The table below lists density of states near the Fermi level and work function for 8 films with (110) faces, all calculated with LDA in GPAW. The crystal structures had been relaxed with PBE before these calculations.

\begin{tabular}{lrrrr}
\hline
crystal & crystal structure & film & DOS within 0.2 eV of the Fermi level (states/eV per atom) & work function (eV) \\
\hline
TaW(110) & CsCl type & 11.5 Å & 0.8 & 4.98 \\
Ta(110) & bcc & 4.7 Å & 1.6 & 4.81 \\
Al3Rh(110) & P4/mmm & 8.1 Å & 0.6 & 4.72 \\
Au2PbP2(110) & Cmcm & 9.5 Å & 0.3 & 4.70 \\
GePb(110) & zinc blende & 6.8 Å & 0.4 & 4.67 \\
ScTaGe4(110) & F222 & 6.7 Å & 0.5 & 4.63 \\
PdBi2(110) & C2/m & 8.2 Å & 0.5 & 4.43 \\
HfNbC2(110) & P4/mmm & 9.1 Å & 0.2 & 3.90 \\
\hline
\end{tabular}

The density of states near the Fermi level ranges from 0.2 states/eV per atom for HfNbC2(110) to 1.6 states/eV per atom for Ta(110). In most cases, a crystal whose density of states near the Fermi level is higher also has a larger work function. Compared with Au2PbP2(110), PdBi2(110) has a higher density of states near the Fermi level, 0.5 states/eV per atom against 0.3 states/eV per atom. Even so, its work function of 4.43 eV is smaller than that of Au2PbP2(110), 4.70 eV. Split by whether they contain tantalum, the crystals give mean densities of states near the Fermi level of 1.0 states/eV per atom for the 3 that do and 0.4 states/eV per atom for the others.